Band gap, electron affinity and ionisation energy, calculated for films that contain germanium

Using r2SCAN in the unnamed plane-wave code, the band gap, electron affinity and ionisation energy were calculated for 6 films that contain germanium, and the results are tabulated below.

<table>
<tr><th>crystal</th><th>crystal structure</th><th>film</th><th>band gap (eV)</th><th>electron affinity (eV)</th><th>ionisation energy (eV)</th></tr>
<tr><td>HfGeO4(100)</td><td>Cmmm</td><td>13.2 Å</td><td>1.788</td><td>6.4</td><td>8.21</td></tr>
<tr><td>GeSn3(11-20)</td><td>P3m1</td><td>4.5 Å, H-capped</td><td>2.530</td><td>2.9</td><td>5.46</td></tr>
<tr><td>Zn2GeSnAs4(100)</td><td>I-4</td><td>14.4 Å</td><td>0.578</td><td>4.6</td><td>5.19</td></tr>
<tr><td>Si3Ge(11-20)</td><td>P3m1</td><td>15.6 Å, H-capped</td><td>1.103</td><td>3.4</td><td>4.54</td></tr>
<tr><td>GeC(10-10)</td><td>wurtzite</td><td>11.3 Å, H-capped</td><td>2.948</td><td>1.5</td><td>4.48</td></tr>
<tr><td>Ge2SnC3(010)</td><td>Imm2</td><td>20.0 Å, H-capped</td><td>1.798</td><td>2.5</td><td>4.34</td></tr>
</table>

The largest band gap belongs to GeC(10-10) and the smallest band gap to Zn2GeSnAs4(100). On the whole, the electron affinity falls as the band gap rises. For HfGeO4(100) and Zn2GeSnAs4(100) the order is different: HfGeO4(100) has the larger band gap (1.788 eV versus 0.578 eV), while its electron affinity (6.4 eV) is larger than that of Zn2GeSnAs4(100) (4.6 eV). Compare HfGeO4(100) and Ge2SnC3(010): close in band gap (1.788 eV, 1.798 eV), they are well apart in electron affinity (6.4 eV, 2.5 eV).